For 7 crystals that contain barium I calculated minimum direct gaps with WC. The runs were done in Quantum ESPRESSO, and the results are in the table. Geometries come from an earlier relaxation with HSE06. Unlike the other columns, mean atomic mass follows from the formula and was not calculated.

| crystal | structure | mean atomic mass (u) | minimum direct gap (eV) |
|---|---|---|---|
| Ba2TaAlO6 | Fm-3m | 58 | 3.67 |
| Ba2TaBiO6 | R-3 | 76 | 2.54 |
| Ba2SnO4 | I4/mmm | 65 | 3.10 |
| Ba2TaAsO6 | Fm-3m | 63 | 2.30 |
| Ba2LaTaO6 | R-3 | 69 | 3.77 |
| BaO2 | I4/mmm | 56 | 2.07 |
| Ba3ZnN2O | P4/mmm | 74 | 0.42 |

Mean atomic mass and minimum direct gap show no clear relation in this table. Minimum direct gap ranges from 0.42 eV for Ba3ZnN2O to 3.77 eV for Ba2LaTaO6.